**Notes on films with (001) faces that contain silicon: ionisation energy, band gap and electron affinity**

Here are 10 films with (001) faces that contain silicon. For each one we give the ionisation energy, band gap and electron affinity, calculated with PBE in VASP.

| crystal | crystal structure | film | ionisation energy (eV) | band gap (eV) | electron affinity (eV) |
|---|---|---|---|---|---|
| ZrSiO4(001) | I4_1/a | 5.3 Å | 7.331 | 4.049 | 3.283 |
| MgSiO3(001) | C2/c | 5.0 Å | 5.748 | 3.212 | 2.536 |
| Si2SO3(001) | – | 7 Å, S at the surface | 7.061 | 2.885 | 4.176 |
| Si3GeO8(001) | Immm | 9.2 Å | 7.479 | 2.079 | 5.401 |
| Si2SnO6(001) | C2/c | 5.1 Å | 6.880 | 1.818 | 5.062 |
| Al2Ga2SiO8(001) | C2/m | 22.5 Å | 6.627 | 1.699 | 4.928 |
| Si2GeN4(001) | P2_1/m | 13.6 Å | 5.851 | 1.560 | 4.291 |
| Si(001) | diamond | 8.2 Å, H-capped | 5.164 | 1.501 | 3.663 |
| Mg3Si3Se2O7(001) | – | 7 Å, Se at the surface | 4.898 | 1.030 | 3.869 |
| FeSiO3(001) | C2/c | 5.0 Å | 5.251 | 0.480 | 4.771 |

In most cases a larger band gap goes with a higher ionisation energy. MgSiO3(001) and Si2SnO6(001) break the pattern. MgSiO3(001) has the larger band gap, at 3.212 eV against 1.818 eV. Its ionisation energy, 5.748 eV, is lower than the 6.880 eV of Si2SnO6(001). The ionisation energy spans a range from 4.898 eV for Mg3Si3Se2O7(001) to 7.479 eV for Si3GeO8(001).